### Computed density, minimum direct gap and lattice parameter a for a set of crystals of space group I-42m that contain sulfur

This table contains 6 crystals of space group I-42m that contain sulfur. Their density, minimum direct gap and lattice parameter a were not taken from experiment but calculated with PBE in SIESTA 5.4.2.

| crystal | density (g/cm³) | minimum direct gap (eV) | a (Å) |
|---|---|---|---|
| TiCu4S4 | 4.4 | 1.8 | 5.495 |
| ZnAg2SiS4 | 4.2 | 1.3 | 5.354 |
| Zr3HfS8 | 4.7 | 1.1 | 6.251 |
| TiCdCu2S4 | 4.2 | 0.8 | 5.551 |
| ZnAg2GeS4 | 4.4 | 0.5 | 5.442 |
| ZnAg2SnS4 | 4.5 | 0.2 | 5.595 |

The lattice parameter a ranges from 5.354 Å for ZnAg2SiS4 to 6.251 Å for Zr3HfS8. The density and the lattice parameter a largely increase together: the larger the lattice parameter a, the higher the density in most cases. Against this tendency, the density of TiCdCu2S4 (4.2 g/cm³) is lower than that of ZnAg2GeS4 (4.4 g/cm³), even though the lattice parameter a of TiCdCu2S4 (5.551 Å) is larger than that of ZnAg2GeS4 (5.442 Å). For the series ZnAg2SiS4 5.354 Å, ZnAg2GeS4 5.442 Å, ZnAg2SnS4 5.595 Å, where only one element changes down its group, the lattice parameter a is found to increase monotonically. The 3 crystals that contain zinc have a mean lattice parameter a of 5.464 Å, the remaining ones a mean of 5.766 Å.

Calculated volumes are usually slightly overestimated by PBE, and the densities are slightly underestimated as a result.